I ran r2SCAN+rVV10 calculations in the unnamed code for 9 point defects in crystals that contain selenium, and the table collects their maximum gap near the Fermi level and maximum atomic spin moment. Before these calculations, the structures had been relaxed with r2SCAN.

```json
[
  {"crystal": "WMoSe2S2", "crystal structure": "–", "defect": "Bi-doped, sheet, cell of 36 atoms", "max. gap near the Fermi level (eV)": 1.11, "max. spin moment of an atom (μB)": 0.14},
  {"crystal": "Ga2Se3", "crystal structure": "Cc", "defect": "Hg-doped, cell of 50 atoms", "max. gap near the Fermi level (eV)": 1.37, "max. spin moment of an atom (μB)": 0.26},
  {"crystal": "Mg2CdSe3", "crystal structure": "Cc", "defect": "As-doped, cell of 36 atoms", "max. gap near the Fermi level (eV)": 1.43, "max. spin moment of an atom (μB)": 0.42},
  {"crystal": "MgSe", "crystal structure": "wurtzite", "defect": "Ge-doped, cell of 48 atoms", "max. gap near the Fermi level (eV)": 1.04, "max. spin moment of an atom (μB)": 0.70},
  {"crystal": "KFeSe2", "crystal structure": "C2/c", "defect": "Co-doped, cell of 32 atoms", "max. gap near the Fermi level (eV)": 0.45, "max. spin moment of an atom (μB)": 3.33},
  {"crystal": "Zn2SeS", "crystal structure": "P3m1", "defect": "Fe-doped, cell of 32 atoms", "max. gap near the Fermi level (eV)": 1.00, "max. spin moment of an atom (μB)": 3.35},
  {"crystal": "MgZn6Te2Se5", "crystal structure": "R3m", "defect": "Fe-doped, cell of 42 atoms", "max. gap near the Fermi level (eV)": 0.52, "max. spin moment of an atom (μB)": 3.37},
  {"crystal": "ZnSe", "crystal structure": "zinc blende", "defect": "far pair of Fe dopants, cell of 54 atoms", "max. gap near the Fermi level (eV)": 0.82, "max. spin moment of an atom (μB)": 3.44},
  {"crystal": "Sc2MnSe4", "crystal structure": "spinel", "defect": "Sc vacancy, cell of 27 atoms", "max. gap near the Fermi level (eV)": 0.67, "max. spin moment of an atom (μB)": 4.21}
]
```

As a rule, the larger the maximum atomic spin moment, the smaller the maximum gap near the Fermi level, although the trend is not strict. One exception is ZnSe (far pair of Fe dopants): its maximum atomic spin moment is larger than that of Co-doped KFeSe2 (3.44 μB against 3.33 μB), yet its maximum gap near the Fermi level is larger (0.82 eV against 0.45 eV). Fe-doped Zn2SeS and Fe-doped MgZn6Te2Se5 have nearly the same maximum atomic spin moment (3.35 μB and 3.37 μB), but clearly different maximum gaps near the Fermi level (1.00 eV and 0.52 eV). Maximum gap near the Fermi level ranges from 0.45 eV for Co-doped KFeSe2 up to 1.43 eV for As-doped Mg2CdSe3.